### Calculated change in volume per atom and distance to the site's neighbours of point defects in crystals that contain magnesium

Below are the change in volume per atom and distance to the site's neighbours of 10 point defects in crystals that contain magnesium. All values were calculated at the PBE level with VASP 6.6.1.

| crystal | crystal structure | defect | change in volume (%) | mean distance to neighbours (Å) |
|---|---|---|---|---|
| Mg2Zn2AgAu | P-6m2 | Cd-doped, cell of 36 atoms | 1.308 | 2.752 |
| MgSnAs2 | I-42d | 12.5% Ga | -0.019 | 2.541 |
| MgZn5O6 | Cm | 16.7% N | -0.390 | 1.975 |
| Mg4CdAg5 | P4/mmm | 25% In | 2.734 | 3.013 |
| Mg5ZnO6 | C2/m | 8.33% N | 0.895 | 2.144 |
| Mg4P2Se | P4/mmm | Ag-doped, cell of 28 atoms | 0.831 | 2.741 |
| Mg2Zn3CdO6 | P3m1 | In-doped, cell of 48 atoms | 0.717 | 2.284 |
| MgGeSeS | Pmm2 | Cu-doped, cell of 32 atoms | -1.432 | 2.790 |
| MgSiN2 | R3m | C-doped, cell of 28 atoms | 0.451 | 1.896 |
| MgO | R-3m | Cl-doped, −2.4% biaxial strain in the (111) plane, cell of 32 atoms | 3.832 | 2.315 |

Within this table, knowing the distance to the site's neighbours of a crystal tells one little about its change in volume per atom. Averaged over the 4 crystals that contain oxygen, the distance to the site's neighbours is 2.179 Å. For the rest of the table the mean is 2.622 Å.